Effective electron mass, density, minimum direct gap and volume per atom of crystals of space group C2/m that contain oxygen

The table lists the effective electron mass, density, minimum direct gap and volume per atom of 7 crystals of space group C2/m that contain oxygen, calculated with r2SCAN in VASP 6.6.1.

```json
[
  {"crystal": "Mg2P2O7", "electron mass (mₑ)": 0.47, "density (g/cm³)": 3.2, "minimum direct gap (eV)": 6.6, "volume per atom (Å³)": 10.57},
  {"crystal": "Sc4GeO8", "electron mass (mₑ)": 0.89, "density (g/cm³)": 4.0, "minimum direct gap (eV)": 4.1, "volume per atom (Å³)": 12.02},
  {"crystal": "HfSi2GeO8", "electron mass (mₑ)": 0.45, "density (g/cm³)": 6.5, "minimum direct gap (eV)": 4.1, "volume per atom (Å³)": 9.29},
  {"crystal": "La2AlBiO6", "electron mass (mₑ)": 1.10, "density (g/cm³)": 7.4, "minimum direct gap (eV)": 3.4, "volume per atom (Å³)": 13.75},
  {"crystal": "ZrHf2GeO8", "electron mass (mₑ)": 0.65, "density (g/cm³)": 7.7, "minimum direct gap (eV)": 3.0, "volume per atom (Å³)": 11.71},
  {"crystal": "Ba2TaBiO6", "electron mass (mₑ)": 0.50, "density (g/cm³)": 8.0, "minimum direct gap (eV)": 2.9, "volume per atom (Å³)": 15.80},
  {"crystal": "Bi4AsIO4", "electron mass (mₑ)": 0.16, "density (g/cm³)": 9.0, "minimum direct gap (eV)": 0.6, "volume per atom (Å³)": 20.36}
]
```

In the table, Bi4AsIO4 has the largest volume per atom, at 20.36 Å³, and HfSi2GeO8 has the smallest volume per atom, at 9.29 Å³. The minimum direct gap tends to fall as the volume per atom rises. Compare Mg2P2O7 with HfSi2GeO8: the volume per atom is 10.57 Å³ and 9.29 Å³, so Mg2P2O7 has the larger volume per atom. The minimum direct gap of Mg2P2O7 (6.6 eV) is nevertheless larger than that of HfSi2GeO8 (4.1 eV). Mean volume per atom: 16.64 Å³ for the 3 crystals that contain bismuth, 10.90 Å³ for the rest.